Calculation setup: rev-vdW-DF2, code VASP. The table gives density and volume per atom for 10 crystals of two elements. Note on the mass column: it is determined by the formula and involves no calculation.

```
crystal           mean atomic mass (u)  density (g/cm³)  volume per atom (Å³)
CuO (wurtzite)                      40              5.8                  11.3
CO2 (Pbcn)                          15              1.7                  14.5
Mo3Ge (Pm-3n)                       90              9.9                  15.1
BP (R3m)                            21              2.2                  15.9
SiSe2 (rutile)                      62              4.8                  21.6
MnCl2 (R-3m)                        42              3.1                  22.4
MgSc (CsCl type)                    35              2.5                  22.8
HgS (Pnma)                         116              7.8                  24.8
LiI (I4/mmm)                        67              3.5                  31.4
SiI4 (P-43m)                       107              4.1                  43.3
```

The density of Mo3Ge is the highest in the set (9.9 g/cm³), and that of CO2 is the lowest (1.7 g/cm³). Crystals with a higher mean atomic mass tend to have a higher density as well, though not without exceptions. LiI goes against this: its mean atomic mass is higher than that of CuO (67 u against 40 u), yet its density is lower (3.5 g/cm³ against 5.8 g/cm³). LiI has the heavier atoms but is still less dense than CuO, because its atoms take up more room: 31.4 Å³ per atom against 11.3 Å³. Density is mean atomic mass over volume per atom, and the volume difference outweighs the mass difference.